Calculated volume per atom and maximum zone-centre phonon frequency without LO shift for crystals of space group C2

All values in this table were calculated with PET-OMat-S+D3(BJ), using UPET 0.3.1. It covers the volume per atom and maximum zone-centre phonon frequency without LO shift of 9 crystals of space group C2.

| crystal | volume per atom (Å³) | max. phonon at Γ, no LO shift (cm⁻¹) |
|---|---|---|
| LiIn5Te8 | 34.11 | 358.4 |
| Cs2BiPO4 | 22.60 | 771.0 |
| TaNbBi2 | 22.48 | 221.0 |
| Na4SiCS6 | 20.97 | 896.6 |
| Ga2Cu2Se3S | 20.82 | 325.8 |
| AlB5Sb3N3 | 18.26 | 1245.2 |
| Li4SiCS6 | 17.93 | 972.5 |
| AlB5As3N3 | 16.33 | 1268.1 |
| AlB5P3N3 | 14.62 | 1272.8 |

A larger volume per atom mostly went together with a lower maximum zone-centre phonon frequency without LO shift. LiIn5Te8 and TaNbBi2 went against this trend. LiIn5Te8 had the larger volume per atom of the two (34.11 Å³ against 22.48 Å³), yet its maximum zone-centre phonon frequency without LO shift was higher: 358.4 cm⁻¹ against 221.0 cm⁻¹. Down the series AlB5P3N3 1272.8 cm⁻¹, AlB5As3N3 1268.1 cm⁻¹, AlB5Sb3N3 1245.2 cm⁻¹, only one element changed, and the maximum zone-centre phonon frequency without LO shift went down with each step.